Formation energy and mean nearest-neighbour distance for crystals of space group Pmn2_1

7 crystals of space group Pmn2_1, formation energy and mean nearest-neighbour distance. All values calculated with r2SCAN in the unnamed code.

| crystal | formation energy (eV/atom) | mean nearest-neighbour distance (Å) |
|---|---|---|
| CoAgSn2 | 0.238 | 2.621 |
| Ge3Sn | 0.052 | 2.499 |
| InNi2As | -0.254 | 2.411 |
| AgIrSi2 | -0.098 | 2.408 |
| Ag3PSe4 | -0.161 | 2.375 |
| AlNi2As | -0.406 | 2.342 |
| GaNi2As | -0.333 | 2.337 |

The largest mean nearest-neighbour distance belongs to CoAgSn2, at 2.621 Å. The smallest belongs to GaNi2As, at 2.337 Å. Mean nearest-neighbour distance and formation energy tend to rise together: where mean nearest-neighbour distance is larger, formation energy is mostly higher. Against the tendency: mean nearest-neighbour distance 2.411 Å for InNi2As and 2.408 Å for AgIrSi2, formation energy -0.254 eV/atom and -0.098 eV/atom. The formation energy of InNi2As is thus lower despite its larger mean nearest-neighbour distance. The series AlNi2As 2.342 Å, GaNi2As 2.337 Å, InNi2As 2.411 Å replaces one element by the next below it in its group. The mean nearest-neighbour distance rises at some steps and falls at others.